**Properties of crystals that contain antimony: density and volume per atom**

The table lists the density and volume per atom of 13 crystals that contain antimony, as calculated with PBEsol in VASP. Unlike the other columns, the mean atomic mass follows from the formula alone.

| crystal | structure | mean atomic mass (u) | density (g/cm³) | volume per atom (Å³) |
|---|---|---|---|---|
| ZrCu2Sb2 | P-3m1 | 92.4 | 7.67 | 19.998 |
| GaSb | Immm | 95.7 | 6.99 | 22.734 |
| Ga2InSbN2 | Imm2 | 67.3 | 6.61 | 16.911 |
| AlAgSb4O12 | P2/m | 45.2 | 6.32 | 11.882 |
| Y2NbSbO8 | C2 | 43.4 | 5.93 | 12.154 |
| GaIn4Sb5 | I-4 | 113.8 | 5.67 | 33.347 |
| BiSbAsPO8 | Pm | 47.1 | 5.58 | 14.013 |
| AlGaIn4Sb6 | Pm | 107.2 | 5.45 | 32.679 |
| BaSb2 | Pa-3 | 127.0 | 4.78 | 44.107 |
| Al4In2Sb4AsP | Cm | 77.5 | 4.55 | 28.329 |
| B3SbP2 | Cmc2_1 | 36.0 | 4.44 | 13.475 |
| AlSbAsP | Cm | 63.7 | 4.41 | 23.955 |
| Ga5SbP6 | P1 | 54.7 | 4.35 | 20.881 |

The volume per atom ranges from 11.882 Å³ for AlAgSb4O12 to 44.107 Å³ for BaSb2. Where the mean atomic mass is higher, the volume per atom is usually larger too. Not all crystals follow this pattern. For ZrCu2Sb2, the mean atomic mass is 92.4 u and thus higher than the 63.7 u of AlSbAsP, while the volume per atom of ZrCu2Sb2 (19.998 Å³) is smaller than that of AlSbAsP (23.955 Å³). Averaged over the 3 crystals that contain oxygen, the volume per atom is 12.683 Å³. The remaining crystals average 25.642 Å³.